Below are calculated values of density and volume per atom for 9 crystals that contain selenium. All calculations used MACE-MPA-0 in MACE 0.3.16.

| crystal | structure | density (g/cm³) | volume per atom (Å³) |
|---|---|---|---|
| HfMoSe4 | Cmmm | 6.75 | 24.22 |
| TeSe3 | Cmmm | 5.92 | 25.57 |
| NaSbSe2 | Fd-3m | 4.76 | 26.43 |
| LaTaSe4 | Cmc2_1 | 6.54 | 26.90 |
| Ca3PbSe4 | Pmmm | 4.82 | 27.68 |
| Mg2Zn2Te3Se | Pmm2 | 4.38 | 30.38 |
| Sn5Te4Se | R-3m | 6.21 | 31.62 |
| NaAgSe | I4/mmm | 3.58 | 32.44 |
| ZrSe2 | I-42d | 3.75 | 36.75 |

The extremes of density are 6.75 g/cm³ for HfMoSe4 and 3.58 g/cm³ for NaAgSe. The density and the volume per atom tend to move in opposite directions. Where the density is higher, the volume per atom is mostly smaller.

Compare Sn5Te4Se and NaSbSe2. The density is 6.21 g/cm³ for Sn5Te4Se and 4.76 g/cm³ for NaSbSe2, and the volume per atom is 31.62 Å³ for Sn5Te4Se and 26.43 Å³ for NaSbSe2. The crystal with the higher density thus has the larger volume per atom, against the tendency. Sn5Te4Se is denser than NaSbSe2 because its atoms are heavier on average (118 u against 76 u). Density is mean atomic mass over volume per atom, and the mass ratio exceeds the volume ratio.